Results for crystals of space group P4mm, density, band gap and mean nearest-neighbour distance

All 7 crystals of space group P4mm in the table were run through VASP 6.6.1 with r2SCAN to obtain their density, band gap and mean nearest-neighbour distance.

| crystal | density (g/cm³) | band gap (eV) | mean nearest-neighbour distance (Å) |
|---|---|---|---|
| Cu3Sn2Bi3 | 9.65 | 0.000 | 2.9359 |
| BaHg2AsP | 7.03 | 0.000 | 2.8032 |
| TiTaNbCo9 | 10.26 | 0.000 | 2.5205 |
| KNbO3 | 4.61 | 1.980 | 2.0943 |
| NaNbO3 | 4.37 | 2.161 | 2.0293 |
| CaNbNO2 | 4.33 | 2.328 | 2.0060 |
| LiNbO3 | 3.92 | 2.382 | 1.9221 |

For LiNbO3 2.382 eV, NaNbO3 2.161 eV, KNbO3 1.980 eV, where only one element changes down a group, the band gap falls steadily. Set side by side, density and band gap mostly run against each other, a higher density going with a smaller band gap.